For 14 point defects in crystals that contain zinc, the table gives the defect formation energy, maximum gap near the Fermi level and maximum shift of a host atom that the unnamed code yields at the r2SCAN+D3(BJ)-ATM level.

| crystal | crystal structure | defect | defect formation energy (eV) | max. gap near the Fermi level (eV) | max. shift of a host atom (Å) |
|---|---|---|---|---|---|
| MgZnSi2N4 | Pc | Zn-on-Mg antisite, cell of 32 atoms | 1.7 | 4.0 | 0.03 |
| Mg2Zn4Te5Se | P3m1 | Zn-on-Te antisite (site 5 of 5), cell of 36 atoms | 4.1 | 0.6 | 0.08 |
| Mg2ZnO3 | P-3m1 | O vacancy (next to 3 Mg and 3 Zn), cell of 23 atoms | 5.9 | 2.5 | 0.14 |
| Zn2CdO3 | P6_3mc | Zn vacancy (site 1 of 2), cell of 47 atoms | 6.0 | 0.5 | 0.18 |
| ScZnAlO4 | R3m | O vacancy (next to 1 Al and 3 Zn), −3% biaxial strain in the (0001) plane, cell of 27 atoms | 4.3 | 3.1 | 0.28 |
| Mg2ZnCdO4 | Pmm2 | O vacancy (site 1 of 4), cell of 31 atoms | 5.2 | 2.0 | 0.31 |
| Mg5Zn2O7 | C2/m | O vacancy (next to 4 Mg and 2 Zn), cell of 55 atoms | 6.2 | 2.9 | 0.38 |
| Zn3TeO6 | R3 | Te vacancy, cell of 39 atoms | 12.3 | 1.5 | 0.43 |
| Zn5Cd2Se2S5 | R3m | O interstitial, cell of 43 atoms | 0.3 | 1.8 | 0.56 |
| ZnS | P6_3mc | S vacancy (site 2 of 2), cell of 31 atoms | 2.2 | 1.9 | 0.64 |
| ZnSn3O4 | P-1 | Sn vacancy (site 3 of 3), cell of 31 atoms | 2.4 | 1.2 | 0.68 |
| Zn2Cd3Te3S2 | R3m | S vacancy (next to 3 Cd and 1 Zn), cell of 29 atoms | 3.5 | 0.7 | 0.72 |
| Mg4ZnHgSe2S4 | Cm | Mg vacancy (site 3 of 4), cell of 23 atoms | 4.8 | 1.4 | 0.83 |
| Zn5CdTeSe5 | Cm | Se interstitial, cell of 37 atoms | 1.9 | 1.5 | 1.04 |

The defect formation energy ranges from 0.3 eV for the O interstitial in Zn5Cd2Se2S5 to 12.3 eV for the Te vacancy in Zn3TeO6. Across the table, the maximum shift of a host atom gives no clear guide to the defect formation energy. Averaged over the 7 crystals that contain oxygen, the defect formation energy comes to 6.0 eV, against 2.6 eV for the rest. Each defect is neutral, and its energy counts atoms exchanged with the pure elements.